# Computed distance to the site's neighbours and maximum gap near the Fermi level for point defects in crystals that contain germanium

Calculated values of distance to the site's neighbours and maximum gap near the Fermi level for 14 point defects in crystals that contain germanium are collected in the table. All calculations used r2SCAN and were run in GPAW 26.7.0.

```
crystal	crystal structure	defect	mean distance to neighbours (Å)	max. gap near the Fermi level (eV)
Sc2SiGeO7	Cm	14.3% N	1.734	2.25
Si3Ge3N8	R3	C-doped, cell of 28 atoms	1.871	1.61
Si6GeC5	P31m	P-doped, cell of 36 atoms	2.040	0.91
GeSnO4	P-42_1m	In-doped, cell of 24 atoms	2.113	1.96
SiGe3O8	P2/m	12.5% F	2.209	1.03
Si4Ge3	Cm	12.5% P	2.379	0.49
ZnGeP2	I-42d	10% Au	2.404	1.17
SiGe7	P3m1	3.57% Ga	2.427	0.22
GeC	P3m1	20% Sb	2.434	0.73
SiGe3	C2/m	8.33% Al	2.480	0.21
GeAs	–	16.7% Al, sheet	2.519	1.57
SiGe	Pmma	In-doped, cell of 32 atoms	2.552	0.37
Si3Ge5	P3m1	8.33% Sb	2.624	0.33
GeTe	R3m	Sb-doped, cell of 32 atoms	3.110	0.26
```

At the top of the maximum gap near the Fermi level scale stands Sc2SiGeO7 with 14.3% N with 2.25 eV, at the bottom SiGe3 with 8.33% Al with 0.21 eV. The maximum gap near the Fermi level broadly decreases as the distance to the site's neighbours increases across the table.

One departure from this trend concerns GeAs with 16.7% Al and Si4Ge3 with 12.5% P. Although the distance to the site's neighbours of GeAs with 16.7% Al is larger (2.519 Å versus 2.379 Å), its maximum gap near the Fermi level is larger (1.57 eV versus 0.49 eV). In-doped SiGe and SiGe7 with 3.57% Ga also break the trend: the distance to the site's neighbours of In-doped SiGe is larger, at 2.552 Å compared with 2.427 Å, yet its maximum gap near the Fermi level is larger, at 0.37 eV compared with 0.22 eV. Although the distance to the site's neighbours is almost equal for the two crystals (2.404 Å for ZnGeP2 with 10% Au, 2.427 Å for SiGe7 with 3.57% Ga), they differ clearly in maximum gap near the Fermi level (1.17 eV against 0.22 eV). Averaged over the 3 crystals that contain oxygen, the maximum gap near the Fermi level is 1.75 eV, against 0.72 eV for the rest.